## Crystals that contain barium: band gaps

The table below gives the band gaps of 12 crystals that contain barium, calculated with LDA in Quantum ESPRESSO 7.5. Each structure had first been relaxed with PBEsol. The mean atomic mass requires no calculation, being determined by the formula.

| crystal | band gap (eV) | mean atomic mass (u) |
|---|---|---|
| RbBaI3 (Pnma) | 3.47 | 120.70 |
| BaAg2S2 (P-3m1) | 0.75 | 83.44 |
| BaSrBrN (R3m) | 1.46 | 79.72 |
| Ba3Ta2PbO9 (P-3m1) | 2.47 | 75.01 |
| Ba2ZrS4 (I4/mmm) | 0.45 | 70.59 |
| Ba3Ta2SnO9 (P-3m1) | 1.48 | 69.11 |
| Ba3Zr2S7 (I4/mmm) | 0.34 | 68.24 |
| Ba2NiWO6 (Fm-3m) | 0.57 | 61.32 |
| BaCo2CN (Fmmm) | 0.00 | 56.24 |
| Ba2VSbO6 (Fm-3m) | 0.00 | 54.34 |
| BaP2C (R-3m) | 0.64 | 52.82 |
| BaTi3O6 (P4/mmm) | 0.00 | 37.69 |

On the whole, a higher mean atomic mass goes with a larger band gap. Ba3Zr2S7 is an exception: its mean atomic mass is higher than that of BaP2C (68.24 u against 52.82 u), yet its band gap is smaller (0.34 eV against 0.64 eV). BaAg2S2 and Ba3Ta2PbO9 likewise break the trend. The mean atomic mass of BaAg2S2 is higher, at 83.44 u compared with 75.01 u, whereas its band gap is smaller: 0.75 eV against 2.47 eV for Ba3Ta2PbO9.